The mean nearest-neighbour distance and Poisson's ratio of crystals of space group C2

We calculate the mean nearest-neighbour distance and Poisson's ratio of 8 crystals of space group C2 with PET-OMat-S in UPET, and the following table reports the results.

```
crystal,mean nearest-neighbour distance (Å),Poisson's ratio
Zr2HfO6,1.9588,0.35
NiPd5C2,2.0008,0.36
NaFeP2S7,2.1616,0.28
Ga2Cu2Se3S,2.3582,0.30
InCuSeS,2.4179,0.34
Ga4Ag2As2Se3S,2.4650,0.31
ZrWSi2Ge2,2.6245,0.22
Al3In5Te8,2.8190,0.24
```

As a rule, though not without exception, the crystals with the larger mean nearest-neighbour distance show the lower Poisson's ratio. One exception concerns InCuSeS and NaFeP2S7: InCuSeS has the larger mean nearest-neighbour distance, 2.4179 Å compared with 2.1616 Å, but its Poisson's ratio, 0.34, is higher than the 0.28 of NaFeP2S7.

Calculations of this kind do not show whether all of these crystals can be made. Some of them exist only on paper.